# Calculated values of lattice parameter a, density and band gap for crystals of space group Pmm2 that contain phosphorus

The table lists the lattice parameter a, density and band gap of 8 crystals of space group Pmm2 that contain phosphorus, which we calculate with LDA in VASP. Whether all of these crystals can be made lies outside what such calculations show, and some are known only on paper.

| crystal | a (Å) | density (g/cm³) | band gap (eV) |
|---|---|---|---|
| TaNbP2 | 3.28 | 9.039 | 0.0 |
| In4AsP3 | 4.16 | 5.115 | 0.3 |
| Ga4AsP3 | 3.86 | 4.588 | 1.2 |
| AlInAsP | 4.04 | 4.371 | 1.1 |
| AlGa3SbP3 | 3.94 | 4.321 | 0.7 |
| AlGaIn2P4 | 3.97 | 4.205 | 1.3 |
| Al3InP4 | 3.91 | 3.130 | 1.4 |
| Al4AsP3 | 3.88 | 2.764 | 1.2 |

As a tendency, the table pairs a larger band gap with a lower density. Ga4AsP3 and AlGa3SbP3 go against this tendency: Ga4AsP3 has the larger band gap (1.2 eV against 0.7 eV), yet its density is higher, 4.588 g/cm³ against 4.321 g/cm³. TaNbP2 gives the smallest band gap we find in this table, 0.0 eV, while Al3InP4 gives the largest band gap, 1.4 eV.